Calculated lattice parameter c, volume per atom and maximum zone-centre phonon frequency without LO shift of crystals of space group R3m

For 6 crystals of space group R3m, the lattice parameter c, volume per atom and maximum zone-centre phonon frequency without LO shift come from calculations with PBE+D4 in the unnamed plane-wave code. The table collects them.

| crystal | c (Å) | volume per atom (Å³) | max. phonon at Γ, no LO shift (cm⁻¹) |
|---|---|---|---|
| Hg2TeSe | 22.0283 | 32.2 | 158.4 |
| In2TeSe | 25.3785 | 32.1 | 206.7 |
| Cd2TeSe | 21.8813 | 31.5 | 175.0 |
| Al2TeSe | 24.9098 | 27.4 | 446.8 |
| Ga2TeSe | 24.0944 | 26.8 | 289.6 |
| Zn2TeSe | 20.3527 | 25.4 | 212.6 |

Hg2TeSe has the largest volume per atom in the table, 32.2 Å³. Zn2TeSe has the smallest, 25.4 Å³. The volume per atom and the maximum zone-centre phonon frequency without LO shift tend to move in opposite directions. A larger volume per atom usually comes with a lower maximum zone-centre phonon frequency without LO shift.

Compare Al2TeSe with Zn2TeSe. The volume per atom is 27.4 Å³ for Al2TeSe and 25.4 Å³ for Zn2TeSe. The maximum zone-centre phonon frequency without LO shift is 446.8 cm⁻¹ for Al2TeSe and 212.6 cm⁻¹ for Zn2TeSe, so it is higher for the crystal with the larger volume per atom. Consider the series Al2TeSe 27.4 Å³, Ga2TeSe 26.8 Å³, In2TeSe 32.1 Å³. One element moves down its group, but the volume per atom does not follow a single direction.